Table of electron affinity, minimum direct gap and ionisation energy for films that contain zinc

The table lists electron affinity, minimum direct gap and ionisation energy for 8 films that contain zinc, calculated with HISS in the unnamed code. Before the calculations, each structure was relaxed using HSE06.

| crystal | crystal structure | film | electron affinity (eV) | minimum direct gap (eV) | ionisation energy (eV) |
|---|---|---|---|---|---|
| ZnSiO3(11-20) | R-3 | 9.5 Å | 3.161 | 5.78 | 8.9 |
| TiZnO3(10-11) | R-3 | 16.7 Å | 2.975 | 5.46 | 8.4 |
| ZrZnN2(11-20) | P3m1 | 6.5 Å | 1.534 | 3.71 | 5.2 |
| Zn2GaNO2(100) | Cmc2_1 | 14.4 Å | 3.155 | 3.59 | 6.7 |
| Mg2ZnCdSe4(100) | I-42m | 11.8 Å | 5.129 | 1.89 | 7.0 |
| Sr2ZnAsP(110) | Cmc2_1 | 8.2 Å | 1.657 | 1.82 | 3.5 |
| Ba3ZnN2O(110) | P4/mmm | 14.4 Å | 1.464 | 1.57 | 3.0 |
| Ba2ZnAsN(010) | P2_1/m | 6.2 Å | 2.482 | 0.95 | 3.4 |

A higher ionisation energy tends to go with a larger minimum direct gap in this set. Mg2ZnCdSe4(100) and ZrZnN2(11-20) go against this: Mg2ZnCdSe4(100) has the higher ionisation energy (7.0 eV against 5.2 eV), yet its minimum direct gap is smaller, 1.89 eV against 3.71 eV. The 4 crystals that contain oxygen have a mean minimum direct gap of 4.10 eV, the others one of 2.09 eV.